# Results for films that contain nitrogen: band gap, electron affinity, mean nearest-neighbour distance and surface energy

Below are 6 films that contain nitrogen with their band gap, electron affinity, mean nearest-neighbour distance and surface energy, each calculated with PW91 using SIESTA.

```
crystal	crystal structure	film	band gap (eV)	electron affinity (eV)	mean nearest-neighbour distance (Å)	surface energy (J/m²)
Li2HfN2(10-11)	P-3m1	7.5 Å	0.915	2.078	1.959	2.035
Al2PN(11-20)	R3m	5.2 Å	0.838	4.278	1.993	0.863
Li2SnN2(10-11)	P-3m1	5.1 Å	1.005	2.701	2.154	0.809
LaVN2F2(110)	Imma	8.0 Å	1.448	3.833	1.892	0.618
LaCuNCl(11-20)	R3m	8.0 Å	1.902	1.535	2.022	0.578
In2PN(11-20)	P3m1	5.8 Å	0.592	4.555	2.258	0.573
```

The electron affinity and the band gap mostly run in opposite directions: a larger electron affinity usually comes with a smaller band gap. One exception involves LaVN2F2(110) and Li2HfN2(10-11). The electron affinity of LaVN2F2(110) (3.833 eV) exceeds that of Li2HfN2(10-11) (2.078 eV), while its band gap (1.448 eV) is larger than that of Li2HfN2(10-11) (0.915 eV). LaCuNCl(11-20) shows the largest band gap in the table, at 1.902 eV, while In2PN(11-20) shows the smallest band gap, at 0.592 eV.